### Computed band gaps for crystals of space group P-43m

For 9 crystals of space group P-43m, the band gaps were calculated with HSE06@PBE using GPAW, and the results are given in the following table. Before these calculations, the structures had been relaxed using PBEsol. The column of mean atomic mass followed from the formula alone and was not part of the calculated results.

| crystal | band gap (eV) | mean atomic mass (u) |
|---|---|---|
| Ga4SbP3 | 1.04 | 61.70 |
| Ga3BP4 | 1.84 | 42.98 |
| AlB3N4 | 5.00 | 14.43 |
| Al3InP4 | 2.41 | 39.96 |
| Li3NbS4 | 4.07 | 30.25 |
| BaNa3LuSe4 | 3.25 | 77.46 |
| ZnCd3Te4 | 1.58 | 114.13 |
| Si3C5 | 2.28 | 18.04 |
| K4SnO4 | 4.27 | 37.68 |

The table showed a tendency for the mean atomic mass to be lower in crystals where the band gap was larger. Compared with Ga3BP4, BaNa3LuSe4 had a larger band gap, 3.25 eV against 1.84 eV, and yet a higher mean atomic mass, 77.46 u against 42.98 u, contrary to the tendency. The band gap ranged from 1.04 eV for Ga4SbP3 to 5.00 eV for AlB3N4.